This table holds calculated minimum direct gaps for 7 crystals of space group P6_3/mmc. The method was PBEsol0, run in VASP 6.6.1. All structures had first been relaxed with PBEsol. Unlike the other columns, the mean atomic mass is fixed by the formula. It was not calculated.

```
crystal  minimum direct gap (eV)  mean atomic mass (u)
ScInO3                      4.57                 41.55
Cs2Pt                       3.29                153.63
K3Sb                        1.67                 59.76
K3P                         1.63                 37.07
ScInSe3                     1.49                 79.34
K3As                        1.44                 48.05
K3Bi                        1.17                 81.57
```

No clear trend links the minimum direct gap to the mean atomic mass in these crystals. The crystals that contain potassium number 4. They have a mean minimum direct gap of 1.48 eV. For the rest it is 3.12 eV.